We consider 10 nitrogen-doped crystals. Their change in volume per atom and distance to the site's neighbours, given in the table, are results of MACE-MPA-0 calculations carried out in MACE 0.3.16.

<table>
<tr><th>crystal</th><th>crystal structure</th><th>defect</th><th>change in volume (%)</th><th>mean distance to neighbours (Å)</th></tr>
<tr><td>Ti3SiO8</td><td>P-4m2</td><td>N-doped, cell of 24 atoms</td><td>−6.5</td><td>1.824</td></tr>
<tr><td>Ge</td><td>diamond</td><td>N-doped, cell of 32 atoms</td><td>−2.7</td><td>2.115</td></tr>
<tr><td>SiC</td><td>P6_3mc</td><td>N-doped, cell of 32 atoms</td><td>−0.7</td><td>1.947</td></tr>
<tr><td>BaTi2As2O</td><td>P4/mmm</td><td>N-doped, cell of 24 atoms</td><td>−0.6</td><td>2.013</td></tr>
<tr><td>TiNbC2</td><td>R-3m</td><td>N-doped, cell of 28 atoms</td><td>−0.4</td><td>2.226</td></tr>
<tr><td>Mg3GaInO6</td><td>R3m</td><td>N-doped, cell of 33 atoms</td><td>−0.3</td><td>1.993</td></tr>
<tr><td>HgGeO3</td><td>R32</td><td>N-doped, cell of 30 atoms</td><td>−0.1</td><td>2.014</td></tr>
<tr><td>Ba2LaCu3O7</td><td>Pmmm</td><td>N-doped, cell of 26 atoms</td><td>0.3</td><td>1.883</td></tr>
<tr><td>MgSeO</td><td>R3</td><td>N-doped, cell of 24 atoms</td><td>1.1</td><td>2.045</td></tr>
<tr><td>TiO2</td><td>P4_2/mnm</td><td>N-doped, cell of 24 atoms</td><td>1.3</td><td>1.963</td></tr>
</table>

The change in volume per atom is largest for N-doped TiO2, which reaches 1.3 %, and smallest for N-doped Ti3SiO8, which has −6.5 %. No clear tendency links the distance to the site's neighbours with the change in volume per atom in this set of crystals.